For 14 crystals that contain hafnium, the table gives the densities of states near the Fermi level. These are calculated values, obtained with LDA in VASP. Before these calculations, all structures had been relaxed with PBE+D3(BJ). Unlike the other columns, the mean atomic mass is taken from the formula rather than calculated.

<table>
<tr><th>crystal</th><th>mean atomic mass (u)</th><th>DOS within 0.2 eV of the Fermi level (states/eV per atom)</th></tr>
<tr><td>HfTaVTe6 (P3m1)</td><td>131</td><td>0.64</td></tr>
<tr><td>HfVS4 (P2/m)</td><td>60</td><td>0.59</td></tr>
<tr><td>ZrHfVSe6 (P3m1)</td><td>88</td><td>0.58</td></tr>
<tr><td>HfTiVTe6 (P3m1)</td><td>116</td><td>0.56</td></tr>
<tr><td>HfVPtTe6 (P3m1)</td><td>132</td><td>0.51</td></tr>
<tr><td>HfReSe2S2 (P-6m2)</td><td>98</td><td>0.45</td></tr>
<tr><td>HfNbSe4 (P2/m)</td><td>98</td><td>0.44</td></tr>
<tr><td>HfTiTe4 (P-3m1)</td><td>123</td><td>0.41</td></tr>
<tr><td>HfTaSe4 (P2/m)</td><td>113</td><td>0.37</td></tr>
<tr><td>HfSnTeSe3 (Cm)</td><td>110</td><td>0.30</td></tr>
<tr><td>HfSnSe4 (C2/m)</td><td>102</td><td>0.26</td></tr>
<tr><td>ZrHfTe2Se2 (Cm)</td><td>114</td><td>0.23</td></tr>
<tr><td>HfTeS (C2/m)</td><td>113</td><td>0.17</td></tr>
<tr><td>HfPtSe3S (P3m1)</td><td>107</td><td>0.14</td></tr>
</table>

Knowing the mean atomic mass of a crystal here tells you little about its density of states near the Fermi level.

One caution: calculations of this type do not show which of these crystals can be made, and some of them exist only on paper.